**Young's modulus, bulk modulus and volume per atom of crystals that contain silver**

Below you find the Young's modulus, bulk modulus and volume per atom of 9 crystals that contain silver. None of these values were measured. They were calculated with PET-OMAD-S in UPET 0.3.1.

| crystal | structure | Young's modulus (GPa) | bulk modulus (GPa) | volume per atom (Å³) |
|---|---|---|---|---|
| Hf4ZnAlGa5Ag | P-1 | 181.57 | 119 | 16.548 |
| LiAg | CsCl type | 39.50 | 48 | 15.000 |
| Rb3AgBr4 | Pm-3m | 22.08 | 22 | 35.347 |
| CuAgAs2S2 | Pmc2_1 | 52.65 | 64 | 20.742 |
| Ag3Ir3W4Mo2 | Pm | 284.74 | 268 | 15.142 |
| InCuAgSn | Pm | 35.82 | 68 | 19.480 |
| Li4CuAg3S4 | I-42m | 57.20 | 63 | 16.405 |
| AgAu6 | C2/m | 67.48 | 150 | 16.891 |
| Na2Ag3Cl5 | C2/m | 32.60 | 40 | 20.826 |

Now compare the Young's modulus with the bulk modulus. Crystals with a higher Young's modulus mostly have a higher bulk modulus as well. This is a tendency, not a strict rule. Take Li4CuAg3S4 and InCuAgSn as a counterexample. Their Young's modulus values are 57.20 GPa and 35.82 GPa. Their bulk modulus values are 63 GPa and 68 GPa. So Li4CuAg3S4 has the higher Young's modulus, but its bulk modulus is lower. Let us start with the Young's modulus. Ag3Ir3W4Mo2 has the highest Young's modulus in the table, at 284.74 GPa. Rb3AgBr4 has the lowest, at 22.08 GPa.